## Mean nearest-neighbour distance and density for a set of crystals of three elements

We start with a table of 16 crystals of three elements. Its columns show the mean nearest-neighbour distance and density, each calculated with VASP 6.6.1 at the PBEsol level.

```
crystal          structure  mean nearest-neighbour distance (Å)  density (g/cm³)
Na6CdBr8             Fm-3m                                 2.87            3.584
BaMoS4              I4_1/a                                 2.35            3.682
Rb2SbBr6             Fm-3m                                 2.92            4.287
BiClF2              P4/mmm                                 2.36            4.290
RbFe2O6              Fd-3m                                 1.95            4.395
TiZnO3    cubic perovskite                                 2.06            4.879
Mg4Zn3O7              R-3m                                 2.11            5.055
ZrTiSi2                 Pm                                 2.53            5.077
CuIrF8                Imm2                                 1.84            5.085
Cd7Se3S4               R3m                                 2.55            5.208
GaIn4As5              Imm2                                 2.56            5.541
Zr7As4O8               P-1                                 2.21            5.695
SrCd2O3               Cmmm                                 2.24            6.211
PrZn3Si2            P6/mmm                                 2.65            6.429
LuY2Cd3              P-3m1                                 3.15            7.760
MnFe2Ni9            P4/mmm                                 2.46            8.997
```

Sorting the table by density does not put the mean nearest-neighbour distance into any recognisable order. The highest density in this table is that of MnFe2Ni9, 8.997 g/cm³, while the lowest is that of Na6CdBr8, 3.584 g/cm³. Compare ZrTiSi2 with CuIrF8. Their density is almost identical, at 5.077 g/cm³ and 5.085 g/cm³, yet the mean nearest-neighbour distance is 2.53 Å for ZrTiSi2 and 1.84 Å for CuIrF8.